Work function and density of states near the Fermi level of films that contain cobalt

This entry lists 6 films that contain cobalt together with their work function and density of states near the Fermi level, which I obtained from PBEsol calculations in Quantum ESPRESSO.

```
crystal        crystal structure                    film  work function (eV)  DOS within 0.2 eV of the Fermi level (states/eV per atom)
Co2Pd(001)                  Immm                   7.9 Å               4.287                                                      1.152
CoRu(11-20)                 R-3m                   6.5 Å               4.632                                                      1.406
CoMoGe2(100)                P2_1                   4.8 Å               4.783                                                      1.035
CoNi2Cu2(110)             I4/mmm                   6.9 Å               4.832                                                      1.367
Al2CoNi(110)              P4/mmm                   8.0 Å               4.909                                                      0.608
AlGaCo2(110)                   –  8 Å, Al at the surface               4.954                                                      0.726
```

AlGaCo2(110) has the largest work function in the table, 4.954 eV, and Co2Pd(001) the smallest, 4.287 eV. On the whole, the work function is smaller where the density of states near the Fermi level is higher. Compare CoRu(11-20) with Co2Pd(001): the first has the higher density of states near the Fermi level (1.406 states/eV per atom against 1.152 states/eV per atom) and still the larger work function (4.632 eV against 4.287 eV).